Table of crystals that contain indium with their minimum direct gaps

Here are 6 crystals that contain indium with their minimum direct gaps. The values come from PBEsol0 calculations run in PySCF 2.15.1. The structures themselves come from an earlier relaxation with PBE+D3(BJ), not with the method used here. Mean atomic mass is just worked out from the formula, so it isn't a computed result like the other columns.

```
crystal           mean atomic mass (u)  minimum direct gap (eV)
InSe (P6_3/mmc)                   96.9                     1.60
InS (P6_3/mmc)                    73.4                     2.12
In4TeSeS2 (P3m1)                  91.2                     1.08
In4Se3S (P3m1)                    91.0                     1.70
InTe (P6_3/mmc)                  121.2                     1.47
In2TeSe (R3m)                    109.1                     0.92
```

Of all the crystals listed, InS has the largest minimum direct gap and In2TeSe the smallest minimum direct gap: 2.12 eV and 0.92 eV, respectively. Crystals with a larger minimum direct gap mostly have a lower mean atomic mass, though not in every case. InSe doesn't fit that tendency. Its minimum direct gap is larger than that of In4TeSeS2 (1.60 eV against 1.08 eV), yet its mean atomic mass is higher (96.9 u against 91.2 u). Going down the group in InS 2.12 eV, InSe 1.60 eV, InTe 1.47 eV, the minimum direct gap falls with each step. The mean minimum direct gap is 1.16 eV among the 3 crystals that contain tellurium and 1.81 eV among the remaining ones.